We collect here the mean nearest-neighbour distance and density of 14 crystals that contain oxygen. MACE-MPA-0 calculations in MACE 0.3.16 provide every value.

| crystal | structure | mean nearest-neighbour distance (Å) | density (g/cm³) |
|---|---|---|---|
| HfTiV2O8 | P2 | 1.92 | 5.121 |
| Mn3BiO8 | R-3m | 1.97 | 5.167 |
| BaCuAgO2 | C2/c | 2.06 | 6.193 |
| ZnGeO3 | R32 | 1.95 | 6.030 |
| Ba2ZnHgO4 | P2 | 2.16 | 6.503 |
| WO3 | P-42_1m | 1.87 | 6.651 |
| TeSO6 | R-3 | 1.72 | 5.374 |
| KLaZrTiO6 | I-4 | 2.12 | 5.210 |
| Nb3GeO8 | P4/mmm | 2.13 | 5.945 |
| SmAsO4 | I4_1/a | 1.84 | 6.276 |
| CeClO | P4/nmm | 2.61 | 5.643 |
| NaAgO | P4/mmm | 2.42 | 5.309 |
| AuHO | Fddd | 1.88 | 10.287 |
| ZnCd3O4 | Cmmm | 2.24 | 7.571 |

The mean nearest-neighbour distance varies from crystal to crystal without any evident link to the density. The density ranges from 5.121 g/cm³ for HfTiV2O8 to 10.287 g/cm³ for AuHO. TeSO6 and NaAgO have nearly the same density, 5.374 g/cm³ and 5.309 g/cm³, but their mean nearest-neighbour distance differs clearly: 1.72 Å against 2.42 Å.

These calculations leave open whether every crystal listed here can be made. Some exist only on paper.